Here we look at 14 films with (010) faces. Their work function and density of states near the Fermi level were calculated with PBEsol, using VASP, and are given in the table.

```
crystal       crystal structure                    film  work function (eV)  DOS within 0.2 eV of the Fermi level (states/eV per atom)
Zr6CN5(010)                Cmmm                   6.9 Å               2.465                                                       0.25
CaSn(010)                  Cmcm                  17.2 Å               2.601                                                       0.48
YTaSi2(010)              Pmc2_1                  15.9 Å               3.282                                                       0.49
W2C(010)                   Pbcn                  12.1 Å               4.434                                                       0.54
WMo3Si8(010)               Immm                  11.7 Å               4.483                                                       0.37
TiSiGe(010)                C2/c                   4.2 Å               4.570                                                       0.77
NbMo(010)                  Cmmm                  11.4 Å               4.595                                                       0.83
Ni4SiGe(010)             Pmn2_1                  10.0 Å               4.670                                                       0.63
TiW3(010)                  Cmmm                   4.5 Å               4.687                                                       1.44
AlNi2As(010)             Pmc2_1                  16.7 Å               4.698                                                       0.44
CoNiGe2(010)             Pmn2_1                  10.6 Å               4.742                                                       0.80
FeTe2(010)                    –  9 Å, Te at the surface               4.761                                                       0.98
W3Mo(010)                P2_1/m                   6.7 Å               4.939                                                       0.87
Pt2Mo(010)                 Immm                   3.9 Å               5.628                                                       1.35
```

Looking at the work function, the two ends are Pt2Mo(010) (5.628 eV) and Zr6CN5(010) (2.465 eV). Most of the time, the crystals whose work function is larger are also the ones whose density of states near the Fermi level is higher. AlNi2As(010) and TiSiGe(010) depart from this pattern. The work function is larger for AlNi2As(010) (4.698 eV) than for TiSiGe(010) (4.570 eV), yet the density of states near the Fermi level of AlNi2As(010), at 0.44 states/eV per atom, is lower than the 0.77 states/eV per atom found for TiSiGe(010). W3Mo(010) and TiW3(010) also break the pattern: W3Mo(010) has the larger work function (4.939 eV against 4.687 eV), yet its density of states near the Fermi level of 0.87 states/eV per atom is lower than the 1.44 states/eV per atom of TiW3(010). Ni4SiGe(010) and TiW3(010) have nearly the same work function (4.670 eV and 4.687 eV), but their densities of states near the Fermi level are clearly different (0.63 states/eV per atom and 1.44 states/eV per atom).